**Table of lattice parameter b, band gap and mean nearest-neighbour distance for crystals of space group P2_1/c**

For 13 crystals of space group P2_1/c, the table gives the lattice parameter b, band gap and mean nearest-neighbour distance. The values come from calculations with WC, carried out in SIESTA 5.4.2. The mean atomic mass in the table comes from the chemical formula, not from the calculations.

| crystal | b (Å) | mean atomic mass (u) | band gap (eV) | mean nearest-neighbour distance (Å) |
|---|---|---|---|---|
| NaCO2 | 5.2675 | 16.7 | 3.276 | 1.5393 |
| HfTiO4 | 4.7220 | 48.4 | 2.124 | 1.9689 |
| Sr2ZnWO6 | 5.6026 | 52.0 | 3.042 | 2.0620 |
| HfO2 | 5.1716 | 70.2 | 3.906 | 2.0699 |
| ZrO2 | 5.2286 | 41.1 | 3.488 | 2.0891 |
| FeAsS | 5.6260 | 54.3 | 0.787 | 2.2385 |
| Co2SiGe | 5.9469 | 54.6 | 0.000 | 2.2842 |
| Ni2SiGe | 5.6964 | 54.5 | 0.000 | 2.3058 |
| Pt2SiGe | 6.0488 | 122.7 | 0.000 | 2.4589 |
| Na2ZnS2 | 7.0712 | 35.1 | 2.354 | 2.4998 |
| CdCoSb4 | 6.5293 | 109.7 | 0.000 | 2.5669 |
| CdNiSb4 | 6.5464 | 109.7 | 0.000 | 2.5946 |
| HfSe2 | 6.6841 | 112.1 | 0.528 | 2.6553 |

The mean nearest-neighbour distance hardly separates Pt2SiGe (2.4589 Å) from Na2ZnS2 (2.4998 Å). The band gap does, with 0.000 eV against 2.354 eV. Crystals with a larger mean nearest-neighbour distance tend to have a smaller band gap. The tendency does not hold for ZrO2 and HfTiO4. Although the mean nearest-neighbour distance is larger for ZrO2, at 2.0891 Å compared with 1.9689 Å, its band gap of 3.488 eV is larger than the 2.124 eV of HfTiO4. For the 5 crystals that contain oxygen, the mean band gap is 3.167 eV. It is 0.459 eV for all other crystals.